# A comparison of density of states near the Fermi level and distance to the site's neighbours among zinc-doped crystals

Using PBE calculations run in VASP, the density of states near the Fermi level and distance to the site's neighbours were determined for 7 zinc-doped crystals. The results are shown below.

```json
[
  {"crystal": "Ir", "crystal structure": "fcc", "defect": "Zn-doped, cell of 27 atoms", "DOS within 0.4 eV of the Fermi level (states/eV per atom)": 1.00, "mean distance to neighbours (Å)": 2.739},
  {"crystal": "Li4In2CdPd", "crystal structure": "R3m", "defect": "Zn-doped, cell of 32 atoms", "DOS within 0.4 eV of the Fermi level (states/eV per atom)": 0.34, "mean distance to neighbours (Å)": 3.022},
  {"crystal": "LiAg", "crystal structure": "R-3m", "defect": "Zn-doped, cell of 32 atoms", "DOS within 0.4 eV of the Fermi level (states/eV per atom)": 0.34, "mean distance to neighbours (Å)": 2.838},
  {"crystal": "AlCu", "crystal structure": "R-3m", "defect": "Zn-doped, cell of 32 atoms", "DOS within 0.4 eV of the Fermi level (states/eV per atom)": 0.32, "mean distance to neighbours (Å)": 2.697},
  {"crystal": "CoSi2", "crystal structure": "fluorite", "defect": "Zn-doped, cell of 24 atoms", "DOS within 0.4 eV of the Fermi level (states/eV per atom)": 0.26, "mean distance to neighbours (Å)": 2.472},
  {"crystal": "Al3Pd2", "crystal structure": "P-3m1", "defect": "Zn-doped, cell of 30 atoms", "DOS within 0.4 eV of the Fermi level (states/eV per atom)": 0.26, "mean distance to neighbours (Å)": 2.605},
  {"crystal": "GaInSbP", "crystal structure": "R3m", "defect": "Zn-doped, cell of 28 atoms", "DOS within 0.4 eV of the Fermi level (states/eV per atom)": 0.16, "mean distance to neighbours (Å)": 2.572}
]
```

At 3.022 Å, the distance to the site's neighbours of Zn-doped Li4In2CdPd is largest among these crystals, and at 2.472 Å, that of Zn-doped CoSi2 is smallest. The density of states near the Fermi level and the distance to the site's neighbours broadly rise together. Where the density of states near the Fermi level is higher, the distance to the site's neighbours is usually larger too. Comparing Zn-doped Ir with Zn-doped Li4In2CdPd shows a departure from the tendency: Zn-doped Ir has the higher density of states near the Fermi level (1.00 states/eV per atom versus 0.34 states/eV per atom) but the smaller distance to the site's neighbours (2.739 Å versus 3.022 Å).